# Volume per atom and formation energy across a set of crystals of space group C2/m

For 11 crystals of space group C2/m the table gives volume per atom and formation energy. The numbers were calculated with PBE, run in SIESTA 5.4.2.

| crystal | volume per atom (Å³) | formation energy (eV/atom) |
|---|---|---|
| Ti5TaC6 | 10.4 | -0.9420 |
| Sc5AlN6 | 11.1 | -2.0139 |
| NaLiCO3 | 11.3 | -1.7542 |
| Na2RuO3 | 11.6 | -1.4017 |
| Na2HfZnO4 | 12.0 | -2.3531 |
| Zr7HfN8 | 12.1 | -1.9635 |
| Al5Cu4Ag | 15.0 | -0.1622 |
| Li2Au3Sn | 18.0 | -0.3990 |
| BaNi2As2 | 20.3 | -0.6597 |
| Ga4Ge3 | 20.6 | 0.1281 |
| Na6ZnTl2 | 30.1 | -0.0318 |

The highest formation energy belongs to Ga4Ge3, at 0.1281 eV/atom, and the lowest formation energy to Na2HfZnO4, at -2.3531 eV/atom. Crystals with a higher formation energy tend to have a larger volume per atom as well, though not in every case. Ti5TaC6 breaks this: its formation energy is higher than that of Na2HfZnO4, -0.9420 eV/atom against -2.3531 eV/atom, yet its volume per atom is smaller, 10.4 Å³ against 12.0 Å³.

PBE usually gives volumes slightly larger than measured, so densities come out slightly too low.